The following 19 crystals of space group P4/mmm are shown with mean nearest-neighbour distance, Young's modulus and bulk modulus. The calculations used MACE-MPA-0 and were run in MACE.

```
crystal	mean nearest-neighbour distance (Å)	Young's modulus (GPa)	bulk modulus (GPa)
Cs2LiGaI6	3.1010	10.83	6.8
Ag6IClO2	2.4559	26.47	62.8
LiMgH2	2.0292	57.36	32.5
CuPbS2	2.7099	72.76	63.8
Mg6Zn2BN	2.3274	76.53	55.2
BaSrCuTeO2	2.5045	82.35	59.3
Zn2Cd2SO3	2.2207	99.26	99.7
BaGeSO2	2.3316	136.81	96.7
Hf2VRu	2.8253	168.24	144.5
TiTaW2	2.7824	171.52	204.2
HfRuPb2O6	2.1854	185.06	173.6
Fe9CoPd2	2.5174	185.35	180.8
Ba2NbFeO6	2.1808	196.00	138.2
La3Ti2AlO9	2.0920	239.61	202.0
MnFePt6	2.7631	242.52	237.7
FeCoNi2	2.4886	252.46	198.9
SrHfAl2O6	1.9936	269.64	184.0
TaAlRu2	2.6729	340.25	268.2
HfTaB2	2.3565	345.09	222.2
```

The mean nearest-neighbour distance ranges from 1.9936 Å for SrHfAl2O6 to 3.1010 Å for Cs2LiGaI6. The mean nearest-neighbour distance does not follow the Young's modulus in any clear way. La3Ti2AlO9 and MnFePt6 have nearly the same Young's modulus, 239.61 GPa and 242.52 GPa. Their mean nearest-neighbour distance differs clearly, 2.0920 Å against 2.7631 Å.